The maximum atomic spin moments of 13 crystals that contain germanium were calculated with the unnamed code at the r2SCAN+rVV10 level and are collected in the table. Before the calculations, the structures were relaxed using r2SCAN. Note on the columns: the mean atomic mass is taken from the formula, not calculated.

```
crystal     structure  max. spin moment of an atom (μB)  mean atomic mass (u)
Ni2GeO4F2        Pnma                              0.89                    32
V2GeO4F2         Pnma                              1.52                    31
Fe2SiGe          P2_1                              1.55                    53
VCo2SiGe         Cmcm                              2.08                    54
V2Co4Si3Ge       Amm2                              2.08                    49
VCo6Ge6        P6/mmm                              2.17                    65
V2Co4SiGe3       Amm2                              2.25                    58
FeGe            P2_13                              2.27                    64
VCo2Ge2        I4/mmm                              2.29                    63
Cr2GeO4F2        Pnma                              2.39                    31
Fe2Co3Ge        P-3m1                              3.17                    60
FeCu2GeSe4      I-42m                              3.28                    71
Mn4GeTe5         R-3m                              4.71                    93
```

The maximum atomic spin moment ranges from 0.89 μB for Ni2GeO4F2 to 4.71 μB for Mn4GeTe5. In most cases a crystal with a higher mean atomic mass also has a larger maximum atomic spin moment. One exception is VCo2SiGe, whose mean atomic mass of 54 u is higher than the 31 u of Cr2GeO4F2, whilst its maximum atomic spin moment, 2.08 μB, is smaller than 2.39 μB. Splitting the table, the 3 crystals that contain oxygen give a mean maximum atomic spin moment of 1.60 μB, the remainder 2.58 μB. Whether each of these crystals can actually be made is not something these calculations show. Some exist only on paper.